We calculate the effective electron mass and minimum direct gap of 15 crystals that contain hafnium with r2SCAN in VASP, and the table below gives the results. These calculations start from structures that we relax beforehand with PBE.

\begin{tabular}{lrrr}
\hline
crystal & structure & electron mass (mₑ) & minimum direct gap (eV) \\
\hline
HfSn2N4 & Pm & 0.23 & 1.005 \\
HfWO5 & Pmn2\_1 & 0.77 & 1.211 \\
HfTiO4 & R-3m & 1.18 & 2.110 \\
Sr3HfTi2O9 & P4/mmm & 0.69 & 2.535 \\
Sr2HfPbO6 & I4/m & 0.40 & 2.583 \\
Zr2HfTiO8 & P-4m2 & 1.41 & 2.662 \\
BaSrHfTiO6 & Pmm2 & 0.75 & 2.959 \\
HfIn2GeO7 & Cm & 0.38 & 2.976 \\
HfPbO3 & Pbam & 0.35 & 3.168 \\
Ca2ZrHfO6 & P4/mmm & 0.53 & 4.086 \\
Sr2HfSi2O8 & P4bm & 0.49 & 4.316 \\
Ba2SrHf3O9 & Cmmm & 0.49 & 4.423 \\
Sr2CaHf2O7 & I4mm & 0.52 & 4.445 \\
HfSiO4 & R-3m & 0.65 & 5.323 \\
HfZnF6 & Fm-3m & 0.60 & 7.483 \\
\hline
\end{tabular}

In this table, minimum direct gap and effective electron mass show no clear relation.